For this exercise we took 8 crystals of space group Amm2 and calculated their band gaps with PBEsol+D3(BJ), using GPAW 26.7.0. The results are in the table. All structures had been relaxed with PBE before we ran the calculations described here. The mean atomic mass in the table was not a result of the calculations. It followed directly from the chemical formula.

| crystal | mean atomic mass (u) | band gap (eV) |
|---|---|---|
| CsPbF3 | 79.4 | 2.934 |
| Na4Ag2SbAs | 63.0 | 0.590 |
| MgZn3O4 | 35.6 | 1.170 |
| Cs2AgAuI3Cl3 | 105.8 | 0.703 |
| GaIn3As4 | 89.2 | 0.000 |
| Ba8Sb2AsP | 120.7 | 0.000 |
| LiBC5 | 11.1 | 0.000 |
| CsPbCl3 | 89.3 | 2.195 |

We compared GaIn3As4 and CsPbCl3, which had nearly the same mean atomic mass: 89.2 u and 89.3 u. Their band gap came out clearly different, at 0.000 eV and 2.195 eV. We looked for a trend between the mean atomic mass and the band gap and did not find one in this table. Among the crystals, 3 contain caesium. Their mean band gap was 1.944 eV, while the others had a mean band gap of 0.352 eV.